Calculated effective electron mass and effective hole mass of crystals that contain oxygen

SIESTA 5.4.2 calculations with vdW-DF2 give the effective electron mass and effective hole mass listed here for 8 crystals that contain oxygen. Atomic positions and cells were first relaxed with PBEsol. Mean atomic mass is fixed by the formula, so it is not a result of these calculations.

| crystal | structure | electron mass (mₑ) | mean atomic mass (u) | hole mass (mₑ) |
|---|---|---|---|---|
| TiSiO4 | I4_1md | 2.01 | 23 | 1.6 |
| ZnCr2O4 | spinel | 1.16 | 33 | 2.7 |
| SnSiO4 | I4_1md | 0.30 | 35 | 1.5 |
| SrCaZr2O6 | Amm2 | 0.84 | 41 | 1.7 |
| MgZn4CdO6 | Cm | 0.19 | 41 | 0.6 |
| AlBiO3 | R3c | 0.42 | 57 | 1.5 |
| TaInO4 | P2/c | 1.03 | 60 | 2.0 |
| SrSn2PbO6 | I-42m | 0.42 | 63 | 1.5 |

ZnCr2O4 has the largest effective hole mass in the table, 2.7 mₑ, and MgZn4CdO6 the smallest, 0.6 mₑ. A larger effective hole mass is mostly found in crystals whose effective electron mass is larger. Compare TiSiO4 and TaInO4: the effective electron mass is larger for TiSiO4 (2.01 mₑ, against 1.03 mₑ), but the effective hole mass is smaller (1.6 mₑ, against 2.0 mₑ).